Each row is one of 8 films with (11-20) faces. The columns hold band gap, electron affinity and mean nearest-neighbour distance. The values come from PBE calculations run in VASP 6.6.1.

| crystal | crystal structure | film | band gap (eV) | electron affinity (eV) | mean nearest-neighbour distance (Å) |
|---|---|---|---|---|---|
| ScAlO3(11-20) | R-3 | 7.6 Å | 3.40 | 2.9 | 1.90 |
| ScGaN2(11-20) | P3m1 | 6.8 Å | 1.92 | 2.5 | 1.95 |
| ZnHgS2(11-20) | P3m1 | 4.0 Å | 2.17 | 3.9 | 2.33 |
| ZnCdHgS3(11-20) | P3m1 | 8.2 Å | 1.42 | 4.5 | 2.41 |
| In3SbP2(11-20) | P3m1 | 6.6 Å | 0.61 | 4.4 | 2.62 |
| NaYS2(11-20) | R-3m | 8.0 Å | 2.48 | 2.6 | 2.67 |
| KNaCl2(11-20) | R-3m | 10.6 Å | 4.29 | 1.7 | 2.85 |
| LaYSb2(11-20) | R-3m | 4.5 Å | 0.69 | 3.5 | 3.01 |

Where the electron affinity is larger, the band gap is usually smaller. Compare ScAlO3(11-20) with ScGaN2(11-20). The electron affinity of ScAlO3(11-20), 2.9 eV, is larger than the 2.5 eV of ScGaN2(11-20). The band gap of ScAlO3(11-20), 3.40 eV, is larger than the 1.92 eV of ScGaN2(11-20). This goes against the tendency. The electron affinity ranges from 1.7 eV for KNaCl2(11-20) to 4.5 eV for ZnCdHgS3(11-20).